The table below gives mean nearest-neighbour distance, surface energy and work function for 10 films with (10-10) faces. All values were obtained from PBE calculations carried out in Quantum ESPRESSO.

```
crystal	crystal structure	film	mean nearest-neighbour distance (Å)	surface energy (J/m²)	work function (eV)
InCuO2(10-10)	R-3m	6.8 Å	1.8903	1.2	5.6
WMoC2(10-10)	P-3m1	5.1 Å	2.1095	2.4	4.6
ZrHf2CN2(10-10)	P-3m1	11.3 Å	2.1799	2.7	3.7
CoRh(10-10)	R-3m	5.3 Å	2.4973	2.2	4.6
Ru(10-10)	hcp	11.8 Å	2.6361	3.0	4.8
CrSb(10-10)	NiAs type	13.9 Å	2.7273	0.9	4.8
Ti(10-10)	hcp	10.2 Å	2.8441	2.1	3.9
Au(10-10)	hcp	5.0 Å	2.8494	0.6	5.5
In3Ag2(10-10)	P-3m1	4.1 Å	2.9203	0.6	3.8
NaHg2(10-10)	P6/mmm	17.9 Å	3.1416	0.4	3.8
```

Among these crystals, NaHg2(10-10) has the largest mean nearest-neighbour distance, 3.1416 Å, and InCuO2(10-10) the smallest, 1.8903 Å. The surface energy and the mean nearest-neighbour distance broadly move in opposite directions: a higher surface energy usually goes with a smaller mean nearest-neighbour distance. Ru(10-10) runs against this trend. Its surface energy is higher than that of InCuO2(10-10) (3.0 J/m² against 1.2 J/m²), yet its mean nearest-neighbour distance is larger (2.6361 Å against 1.8903 Å).